For 15 crystals of two elements, the bulk modulus and shear modulus given below were calculated at the PBE+D3 level using CP2K.

| crystal | structure | bulk modulus (GPa) | shear modulus (GPa) |
|---|---|---|---|
| SiC | wurtzite | 218.60 | 193.0 |
| RbC8 | P6/mmm | 93.11 | 67.3 |
| LaAs | rock salt | 67.49 | 42.3 |
| LaAs | NiAs type | 64.64 | 35.0 |
| LaSn3 | Cu3Au type | 57.68 | 27.8 |
| InP | R-3m | 56.26 | 30.6 |
| Ag2S | Pn-3m | 52.23 | 0.8 |
| InTe | NiAs type | 43.38 | 23.8 |
| P2Se3 | R-3m | 38.47 | 24.9 |
| SnS2 | P6_3mc | 36.07 | 22.7 |
| GaH3 | Fd-3m | 32.86 | 29.3 |
| Bi2Se3 | R-3m | 32.39 | 21.5 |
| SiPb3 | P3m1 | 27.88 | 10.3 |
| InTe | R3m | 22.04 | 12.2 |
| RbCl | rock salt | 12.91 | 7.2 |

In terms of shear modulus, SiC (193.0 GPa) and Ag2S (0.8 GPa) mark the two ends of the range. In general, the bulk modulus is higher where the shear modulus is higher, although the trend is not strict. The tendency does not hold for GaH3 compared with Ag2S. Although the shear modulus of GaH3 is higher, 29.3 GPa as opposed to 0.8 GPa, its bulk modulus of 32.86 GPa is lower than the 52.23 GPa of Ag2S.